Results for crystals with the antifluorite structure: density, elastic constant C44 and volume per atom

For 13 crystals with the antifluorite structure, density, elastic constant C44 and volume per atom were calculated with PBE in Quantum ESPRESSO 7.5. The table sums up what came out. Keep in mind that the mean atomic mass is taken from the formula rather than calculated.

```
crystal,density (g/cm³),mean atomic mass (u),C44 (GPa),volume per atom (Å³)
Ca2Si,2.0,36,19.8,30.631
Mg2Si,2.0,26,45.0,21.442
Li2O,2.0,10,55.1,8.255
K2O,2.3,31,7.5,22.414
Na2O,2.3,21,23.7,14.686
Sr2Si,3.0,68,13.2,37.080
Rb2Te,3.1,100,5.1,53.019
Ba2Si,4.0,101,7.4,42.412
Al2Cu,4.0,39,62.5,16.073
Al2Au,7.5,84,49.2,18.540
Ga2Au,9.4,112,22.8,19.853
In2Au,9.5,142,19.6,24.896
Ga2Pt,10.2,112,26.9,18.132
```

For elastic constant C44, the range runs from 5.1 GPa for Rb2Te up to 62.5 GPa for Al2Cu. Sorting by elastic constant C44 mostly sorts by volume per atom in reverse: crystals with a higher elastic constant C44 generally show a smaller volume per atom. Al2Au goes against this: its elastic constant C44 is higher than that of Na2O (49.2 GPa against 23.7 GPa), yet its volume per atom is larger (18.540 Å³ against 14.686 Å³). Look at K2O and Ba2Si: with elastic constant C44 at 7.5 GPa and 7.4 GPa they are close, yet the volume per atom is 22.414 Å³ for one and 42.412 Å³ for the other.